## Crystals that contain iodine: calculated effective hole mass, band gap and mean nearest-neighbour distance

Calculations with r2SCAN+rVV10 in VASP supply the effective hole mass, band gap and mean nearest-neighbour distance of the 12 crystals that contain iodine gathered in the following table. The mean atomic mass in the table is not a result of the calculations but follows from the formula.

| crystal | hole mass (mₑ) | mean atomic mass (u) | band gap (eV) | mean nearest-neighbour distance (Å) |
|---|---|---|---|---|
| LiAlI4 (P-4m2) | 0.47 | 90.3 | 0.395 | 2.695 |
| ZrTiI2N2 (Pmm2) | 0.34 | 70.2 | 0.774 | 2.342 |
| PTeI (P3m1) | 0.42 | 95.2 | 0.911 | 2.790 |
| ZrIN (R-3m) | 0.68 | 77.4 | 0.968 | 2.455 |
| ScAgI4 (P2/m) | 0.67 | 110.1 | 1.116 | 2.910 |
| AsTeI (P3m1) | 0.51 | 109.8 | 1.161 | 2.882 |
| HgI (I4/mmm) | 0.55 | 163.7 | 1.666 | 2.702 |
| BiSeI (Pnma) | 0.75 | 138.3 | 1.812 | 2.897 |
| CdHgI4 (P-4m2) | 0.62 | 136.8 | 1.858 | 2.818 |
| NaCuI2 (R-3m) | 1.11 | 85.1 | 1.880 | 2.954 |
| BiSI (Pnma) | 0.97 | 122.6 | 2.084 | 2.806 |
| SnI2 (Pnma) | 1.16 | 124.2 | 2.107 | 3.004 |

Where the effective hole mass is larger, the band gap is usually larger too. An exception appears with ZrIN and HgI. Although ZrIN has the larger effective hole mass (0.68 mₑ against 0.55 mₑ), its band gap of 0.968 eV is smaller than the 1.666 eV of HgI.